# Films with (010) faces compared by work function, density of states near the Fermi level and surface energy

Here we compare 12 films with (010) faces. For each one the table gives the work function, density of states near the Fermi level and surface energy. The values come from LDA calculations in Quantum ESPRESSO 7.5.

```
crystal       crystal structure    film  work function (eV)  DOS within 0.2 eV of the Fermi level (states/eV per atom)  surface energy (J/m²)
WP2(010)                 Cmc2_1  11.1 Å                5.11                                                        0.4                   1.85
TiTaW2(010)                Cmm2   9.0 Å                4.97                                                        1.2                   2.96
TaV2W3(010)                Cmmm   4.4 Å                4.89                                                        1.3                   3.25
NbWMo(010)                 Fmm2   9.0 Å                4.85                                                        0.7                   3.15
TiMo(010)                  Cmme   4.5 Å                4.80                                                        1.7                   2.60
NbWB2(010)                 Amm2   8.0 Å                4.69                                                        0.6                   4.40
CuAuSn2(010)               Pnnm  14.4 Å                4.56                                                        0.4                   0.87
TiTaAl4(010)               Amm2   5.8 Å                4.52                                                        0.6                   2.06
AuSe(010)                  C2/m   3.7 Å                4.46                                                        0.2                   0.84
ZrTiSi2(010)             P2_1/m   3.7 Å                4.27                                                        0.7                   2.20
KYAl8(010)                 C2/m   8.6 Å                4.00                                                        0.4                   0.94
TiSi(010)                  Cmmm   6.1 Å                3.88                                                        0.7                   1.44
```

AuSe(010) shows the lowest surface energy, 0.84 J/m². NbWB2(010) shows the highest, 4.40 J/m². As a rule, a higher surface energy comes with a higher density of states near the Fermi level. The rule is a tendency, not a law. An exception is NbWB2(010) against TiMo(010): NbWB2(010) has the higher surface energy of the two (4.40 J/m² against 2.60 J/m²), yet its density of states near the Fermi level of 0.6 states/eV per atom is lower than that of TiMo(010) (1.7 states/eV per atom).